### Calculated values of band gap and effective electron mass for crystals of space group Cm

This table holds calculated values, not measured ones: the band gap and effective electron mass of 14 crystals of space group Cm, obtained with PBEsol in VASP.

| crystal | band gap (eV) | electron mass (mₑ) |
|---|---|---|
| ZnCdSe2 | 0.766 | 0.1 |
| Zn3SeS2 | 1.677 | 0.1 |
| Al2Ga9InN12 | 1.971 | 0.2 |
| Al2GaN3 | 3.258 | 0.3 |
| Sc4AlGa2InN8 | 0.821 | 0.4 |
| Ba3Al2SnO8 | 1.925 | 0.4 |
| MgHg7O8 | 0.320 | 0.6 |
| ZrHf3O8 | 4.200 | 0.6 |
| K2Li3TlI3Br3 | 3.297 | 0.7 |
| LaY3Si6N8O6 | 2.771 | 0.7 |
| Sc3Al2BN6 | 2.176 | 0.8 |
| Sc2TaNbO8 | 3.324 | 1.0 |
| Mg2GeSnO4 | 1.666 | 1.8 |
| Cs4As3Cl3 | 0.455 | 2.8 |

The effective electron mass and the band gap do not appear to be related in any clear way here.